Crystals of two elements: calculated density of states near the Fermi level, net spin moment per atom and degree of spin polarisation near the Fermi level

For 12 crystals of two elements we collect here the density of states near the Fermi level, net spin moment per atom and degree of spin polarisation near the Fermi level, obtained from calculations with TM in VASP.

| crystal | structure | DOS within 0.2 eV of the Fermi level (states/eV per atom) | net moment per atom (μB) | degree of spin polarisation (%) |
|---|---|---|---|---|
| MnZn2 | P4/mmm | 0.67 | 0.967 | 49 |
| AlFe3 | Fm-3m | 0.87 | 1.505 | 50 |
| Ni3Pt | Cu3Au type | 1.38 | 0.643 | 69 |
| VAu | P4/nmm | 0.75 | 0.385 | 18 |
| MnFe | R-3m | 1.14 | 0.738 | 12 |
| FePd3 | Cu3Au type | 0.79 | 1.087 | 49 |
| MnAl | CsCl type | 0.98 | 0.950 | 83 |
| Fe2Si | P-3m1 | 0.44 | 0.667 | 84 |
| CoNi | CsCl type | 1.48 | 1.236 | 78 |
| MnTe | zinc blende | 0.35 | 2.482 | 67 |
| CoCu | CsCl type | 0.87 | 0.774 | 61 |
| MnCd2 | P4/mmm | 0.59 | 1.167 | 41 |

Knowing the density of states near the Fermi level of a crystal here tells us little about its net spin moment per atom, since the two do not appear to be related in any clear way. Of the crystals in the table, MnTe has the largest net spin moment per atom, at 2.482 μB, and VAu the smallest, at 0.385 μB.